### Calculated mean nearest-neighbour distance, elastic constant C12 and shear modulus for a set of elemental crystals

Calculations with ABINIT at the revPBE level supply the mean nearest-neighbour distance, elastic constant C12 and shear modulus of the 6 elemental crystals assembled in the table.

| crystal | mean nearest-neighbour distance (Å) | C12 (GPa) | shear modulus (GPa) |
|---|---|---|---|
| W (bcc) | 2.764 | 195 | 146.14 |
| Mo (bcc) | 2.746 | 154 | 116.50 |
| C (diamond) | 1.551 | 123 | 519.55 |
| Si (diamond) | 2.378 | 54 | 62.48 |
| Sr (bcc) | 4.204 | 10 | 4.60 |
| Ba (bcc) | 4.430 | 6 | 5.56 |

Of the crystals in the table, W has the highest elastic constant C12, at 195 GPa, while Ba has the lowest, at 6 GPa. On the whole, the elastic constant C12 and the shear modulus rise together: where the elastic constant C12 is higher, the shear modulus is usually higher too. A counterexample is provided by W, whose elastic constant C12 is higher than that of C (195 GPa against 123 GPa) while its shear modulus is lower (146.14 GPa against 519.55 GPa).